The table below lists the maximum zone-centre phonon frequency without LO shift, formation energy, band gap and mean nearest-neighbour distance of 16 crystals that contain oxygen. All values were calculated with PBEsol in the unnamed code.

\begin{tabular}{lrrrr}
\hline
crystal & max. phonon at Γ, no LO shift (cm⁻¹) & formation energy (eV/atom) & band gap (eV) & mean nearest-neighbour distance (Å) \\
\hline
BaTiO3 (P2\_1/m) & 813 & -3.15 & 3.970 & 1.97 \\
BaSrHfSnO6 (P4\_2/mmc) & 815 & -2.86 & 3.503 & 2.22 \\
KLaZrO4 (P4/nmm) & 754 & -3.10 & 3.436 & 2.16 \\
ZrHf2Pb3O9 (P4/mmm) & 752 & -2.52 & 2.366 & 2.23 \\
SrCaTi2O6 (Amm2) & 777 & -3.22 & 2.106 & 2.00 \\
Sr2TiPbO6 (I4/m) & 732 & -2.49 & 1.768 & 2.10 \\
Bi2SCl2O (P-4m2) & 362 & -0.81 & 1.136 & 2.76 \\
In2O3 (Ia-3) & 598 & -1.65 & 1.037 & 2.14 \\
Ba2AgSbO6 (I4/m) & 655 & -1.78 & 0.878 & 2.15 \\
TaSn2BiO6 (P4/mmm) & 731 & -1.42 & 0.000 & 2.22 \\
MgCu3O4 (P4/mmm) & 467 & -1.03 & 0.000 & 2.08 \\
Ba2RuSnO6 (P4/mmm) & 723 & -2.06 & 0.000 & 2.17 \\
Sc2TaN3O (Immm) & 825 & -1.57 & 0.000 & 1.94 \\
TaAl2N3O (Immm) & 995 & -0.55 & 0.000 & 1.85 \\
TiAlBi2O6 (P4/mmm) & 742 & -2.07 & 0.000 & 2.07 \\
TaPb2BiO6 (P4/mmm) & 722 & -1.53 & 0.000 & 2.22 \\
\hline
\end{tabular}

If the table is split into the 4 crystals that contain tantalum and the others, the mean band gap is 0.000 eV for the first group and 1.683 eV for the second. Looking down the table, one sees that the band gap mostly runs opposite to the formation energy: crystals with a higher formation energy usually have a smaller band gap. The trend does not hold for Bi2SCl2O and Ba2RuSnO6. Although Bi2SCl2O has the higher formation energy of the two (-0.81 eV/atom against -2.06 eV/atom), its band gap is larger than that of Ba2RuSnO6 (1.136 eV against 0.000 eV). BaSrHfSnO6 and SrCaTi2O6 are likewise an exception, since BaSrHfSnO6 has the higher formation energy, -2.86 eV/atom compared with -3.22 eV/atom, but a band gap that is larger: 3.503 eV compared with 2.106 eV.